For 6 crystals that contain aluminium I ran TPSS calculations in VASP to get the effective hole mass and band gap. The values are in the table. The structures are not relaxed at this level. I took them from an r2SCAN relaxation done beforehand. I took the mean atomic mass from the formula, not from the calculations.

| crystal | structure | hole mass (mₑ) | mean atomic mass (u) | band gap (eV) |
|---|---|---|---|---|
| Al5InP4N2 | Pm | 0.36 | 33 | 0.60 |
| ScAlIn2N4 | I-4m2 | 0.83 | 45 | 0.86 |
| Al8SbAs7 | Pm | 0.32 | 54 | 1.40 |
| ZrAl2PbO6 | R32 | 1.24 | 45 | 2.16 |
| Y2ScAl8InN12 | Cm | 1.50 | 30 | 2.77 |
| LaAl2BiO6 | P4/mmm | 1.15 | 50 | 3.20 |

The band gap of LaAl2BiO6, 3.20 eV, is the largest band gap here, while that of Al5InP4N2, 0.60 eV, is the smallest band gap. Where the effective hole mass is larger, the band gap is usually larger too. The rule is not strict. One exception is Al5InP4N2: its effective hole mass is larger than that of Al8SbAs7 (0.36 mₑ against 0.32 mₑ), yet its band gap is smaller (0.60 eV against 1.40 eV).